# Results for crystals of space group Cmmm: bulk modulus, Debye temperature, Young's modulus and longitudinal speed of sound

Using the unnamed code at the PBEsol level, we calculated the bulk modulus, Debye temperature, Young's modulus and longitudinal speed of sound of 16 crystals of space group Cmmm. The results are tabulated below.

```
crystal	bulk modulus (GPa)	elastic Debye temperature (K)	Young's modulus (GPa)	longitudinal speed of sound (km/s)
ZrSi3O8	259.48	908.50	382	9.98
WMoSi4	226.30	676.76	455	7.73
Sc2InF9	95.15	467.33	105	6.92
V5Al	178.68	468.22	173	6.72
ZrHfTi2N2	205.64	517.70	282	6.67
AlMo	189.87	474.46	220	6.65
InWO4	199.84	451.12	212	6.06
Al3Rh5	223.20	428.34	228	6.05
Hf4C3O	244.17	525.81	428	6.04
Sc2BiF9	84.03	381.58	85	6.01
NbW	251.66	330.51	237	5.14
In3CoNi2	122.83	343.02	155	4.85
CoIr2Sn3	165.18	330.05	212	4.81
Ta2CuRu	235.61	307.71	203	4.80
SnPb3Se4	54.14	213.49	76	3.46
Cs2PtI2Cl2	9.15	107.41	14	1.90
```

At 259.48 GPa, the bulk modulus of ZrSi3O8 is the highest in the set. At the other end, Cs2PtI2Cl2 has a bulk modulus of 9.15 GPa. There is a broad tendency for a higher bulk modulus to go with a higher Young's modulus. For NbW and WMoSi4 the pattern is reversed: NbW has the higher bulk modulus (251.66 GPa vs 226.30 GPa) but the lower Young's modulus (237 GPa vs 455 GPa). Although the bulk modulus of WMoSi4 (226.30 GPa) is close to that of Al3Rh5 (223.20 GPa), their Young's modulus differs markedly: 455 GPa against 228 GPa. The mean bulk modulus is 234.50 GPa among the 3 crystals that contain oxygen and 157.03 GPa among the rest.